Table of surface energy, band gap and ionisation energy for films with (11-20) faces that contain phosphorus

The table lists the surface energy, band gap and ionisation energy of 12 films with (11-20) faces that contain phosphorus, calculated with r2SCAN in VASP 6.6.1.

\begin{tabular}{lrrrrr}
\hline
crystal & crystal structure & film & surface energy (J/m²) & band gap (eV) & ionisation energy (eV) \\
\hline
Al3GaP2N2(11-20) & P3m1 & 3.5 Å & 0.475 & 3.04 & 6.04 \\
Al2InP3(11-20) & P3m1 & 8.0 Å & 0.861 & 1.76 & 5.83 \\
Al2In2P3N(11-20) & P3m1 & 3.8 Å & 0.638 & 2.38 & 5.79 \\
GaIn4P5(11-20) & R3m & 4.1 Å & 0.575 & 2.13 & 5.68 \\
ZnIn4P4S(11-20) & R3m & 4.1 Å & 0.537 & 2.05 & 5.63 \\
Ga2SbP(11-20) & P3m1 & 4.1 Å & 0.420 & 1.75 & 5.54 \\
In3AsP2(11-20) & P3m1 & 4.3 Å & 0.537 & 2.02 & 5.51 \\
In5Sb2P3(11-20) & R3m & 4.3 Å & 0.416 & 1.74 & 5.34 \\
Al2InBP4(11-20) & P3m1 & 3.8 Å & 0.420 & 1.56 & 5.32 \\
In2SbP(11-20) & P3m1 & 6.7 Å & 0.453 & 0.94 & 5.23 \\
B2PN(11-20) & R3m & 8.6 Å & 0.461 & 0.59 & 5.01 \\
SrZn2P2(11-20) & P-3m1 & 4.0 Å & 0.704 & 1.86 & 4.20 \\
\hline
\end{tabular}

- The band gap and the ionisation energy tend to rise together: a larger band gap usually comes with a higher ionisation energy.
- ZnIn4P4S(11-20) and Al2InP3(11-20) run counter to this tendency. The band gap of ZnIn4P4S(11-20) (2.05 eV) exceeds that of Al2InP3(11-20) (1.76 eV), whereas the ionisation energy of ZnIn4P4S(11-20) (5.63 eV) is lower than that of Al2InP3(11-20) (5.83 eV).
- SrZn2P2(11-20) is another exception: it has the larger band gap (1.86 eV against 1.74 eV for In5Sb2P3(11-20)), yet its ionisation energy is lower (4.20 eV against 5.34 eV).
- The mean ionisation energy is 5.75 eV among the 4 crystals that contain aluminium and 5.27 eV among the rest.
- The ionisation energy is highest for Al3GaP2N2(11-20), at 6.04 eV, and lowest for SrZn2P2(11-20), at 4.20 eV.